Below are 9 crystals that contain scandium. For each, mean nearest-neighbour distance, longitudinal speed of sound, Poisson's ratio and shear modulus were computed with MACE-MPA-0 in MACE.

```
crystal	structure	mean nearest-neighbour distance (Å)	longitudinal speed of sound (km/s)	Poisson's ratio	shear modulus (GPa)
ScTaO4	C2/m	1.953	6.4	0.3406	57
ScAl3Cu2O8	R-3m	1.955	7.6	0.3136	69
ScNbO2	R-3m	2.204	8.0	0.3413	96
YSc2N3	Cmcm	2.261	8.9	0.1943	143
Sc2Ni3S2	R-3m	2.340	5.3	0.2866	43
Sc6Al2O	Fm-3m	2.405	6.4	0.2404	45
Sc2Al4FeGe2	I4/mmm	2.569	6.3	0.2591	56
ScCrGa2	P4/mmm	2.740	4.7	0.2724	40
ScZrAg6	P-6m2	2.961	3.8	0.3354	31
```

The mean nearest-neighbour distance of ScZrAg6 is the largest here, at 2.961 Å. That of ScTaO4 is the smallest, at 1.953 Å. Sort the rows by mean nearest-neighbour distance, and the shear modulus mostly falls. YSc2N3 breaks the tendency. With 2.261 Å, its mean nearest-neighbour distance is larger than the 1.953 Å of ScTaO4. Its shear modulus of 143 GPa is higher than the 57 GPa of ScTaO4.